The table lists the Young's modulus and bulk modulus of 8 crystals of three elements, which I calculated with MACE-MPA-0 in MACE.

```
crystal   structure  Young's modulus (GPa)  bulk modulus (GPa)
SiGeS4         P2_1                   35.6                  25
MnCo2B         Pnma                  248.6                 179
VNiPt          Pmmm                  260.5                 236
BeCd4Se5        I-4                   45.1                  45
Re3MoO12     P4/mmm                  280.6                 211
CdCu3O4        P3m1                   40.4                 108
Cd6TeSe5         Cm                   35.6                  38
Ti3AlNi4      Im-3m                   67.2                 142
```

The 3 crystals that contain cadmium have a mean Young's modulus of 40.4 GPa, the others one of 178.5 GPa. Crystals with a higher Young's modulus mostly have a higher bulk modulus as well. One exception is BeCd4Se5: its Young's modulus is higher than that of CdCu3O4 (45.1 GPa against 40.4 GPa), yet its bulk modulus is lower (45 GPa against 108 GPa).